The calculations covered 10 point defects in crystals that contain antimony. They were done in the chgnet package with CHGNet 0.3.0. The table records the distance to the site's neighbours and change in volume per atom for each.

```
crystal     crystal structure                      defect  mean distance to neighbours (Å)  change in volume (%)
InSb              zinc blende                    12.5% Gd                             2.99                 1.262
Ga5Sb2As2P               Imm2                      20% Pb                             2.98                 6.154
K2Pb2SbP                 P3m1  Ge-doped, cell of 24 atoms                             2.88                 1.064
AlGa4InSb6               P3m1  Hg-doped, cell of 36 atoms                             2.82                 0.678
SrCu2Sb2               P4/nmm                      25% Bi                             2.74                 1.665
AlGaSbP                  P3m1                      25% Cd                             2.71                 1.444
Al5InSb6                   Pm  Zn-doped, cell of 24 atoms                             2.67                −0.483
GaAlSb2                   R3m                    14.3% Zn                             2.65                −0.635
Al3Sb2As                 P3m1  Se-doped, cell of 36 atoms                             2.65                −0.923
LaFe4Sb12                Im-3                      25% Co                             2.56                −0.327
```

Of all the crystals, Ga5Sb2As2P with 20% Pb reached the largest change in volume per atom: 6.154 %. Se-doped Al3Sb2As had the smallest change in volume per atom: −0.923 %. We saw a tendency in the table. Where the distance to the site's neighbours was larger, the change in volume per atom was mostly larger too. An exception appeared with InSb with 12.5% Gd. Its distance to the site's neighbours of 2.99 Å exceeded the 2.74 Å of SrCu2Sb2 with 25% Bi. Its change in volume per atom of 1.262 % was nonetheless smaller than that of SrCu2Sb2 with 25% Bi, which was 1.665 %. The distance to the site's neighbours was almost equal for InSb with 12.5% Gd (2.99 Å) and Ga5Sb2As2P with 20% Pb (2.98 Å). The change in volume per atom was not: 1.262 % and 6.154 %.